# Computed mean nearest-neighbour distance, formation energy and density of states near the Fermi level for crystals of three elements

We calculated the mean nearest-neighbour distance, formation energy and density of states near the Fermi level of 19 crystals of three elements using r2SCAN as implemented in VASP 6.6.1, and the results are collected in the following table.

```
crystal                   mean nearest-neighbour distance (Å)  formation energy (eV/atom)  DOS within 0.2 eV of the Fermi level (states/eV per atom)
CaIn2Sn (P4/mmm)                                         3.29                     −0.4012                                                       0.46
Cd3PbTe4 (Pm-3m)                                         3.10                     −0.3940                                                       0.22
NaHgSb (P4/nmm)                                          3.05                     −0.2683                                                       0.23
Li2MgIn (Heusler)                                        2.88                     −0.2848                                                       0.28
Ag3SbTe4 (C2/m)                                          2.86                     −0.0710                                                       0.41
HfPt2Sn (Heusler)                                        2.86                     −0.7956                                                       0.47
GeSn3Pb4 (P-43m)                                         2.84                      0.1576                                                       0.17
NiPd2Sn (Heusler)                                        2.70                     −0.2993                                                       0.56
Mg3Sb2P4 (P-43m)                                         2.64                     −0.1547                                                       0.21
Ga2SbAs (P3m1)                                           2.51                     −0.2915                                                       0.02
TiWSi2 (Pmn2_1)                                          2.51                     −0.3799                                                       0.41
Hf2SnC (P6_3/mmc)                                        2.47                     −0.8797                                                       0.35
ZrSi3Ge4 (Cm)                                            2.45                      0.0005                                                       0.18
NbMo3N4 (P2/m)                                           2.18                     −0.6948                                                       0.47
NbMoN2 (P3m1)                                            2.18                     −0.8973                                                       0.31
TiVC2 (P4/mmm)                                           2.11                     −0.7870                                                       0.42
TiVO3 (cubic perovskite)                                 2.06                     −2.3196                                                       0.64
NaCuO2 (P4/mmm)                                          2.00                     −0.9314                                                       0.67
LaCr2B6 (Immm)                                           1.99                     −0.4883                                                       0.43
```

The density of states near the Fermi level tends to decrease as the formation energy increases, so that crystals whose formation energy is higher mostly show a lower density of states near the Fermi level. Not all pairs follow the trend. For NiPd2Sn, the formation energy is higher than for NbMoN2 (−0.2993 eV/atom against −0.8973 eV/atom), while the density of states near the Fermi level of NiPd2Sn (0.56 states/eV per atom) is higher than that of NbMoN2 (0.31 states/eV per atom). A mean formation energy of −1.1622 eV/atom is found for the 3 crystals that contain titanium, against −0.4184 eV/atom for the remaining crystals.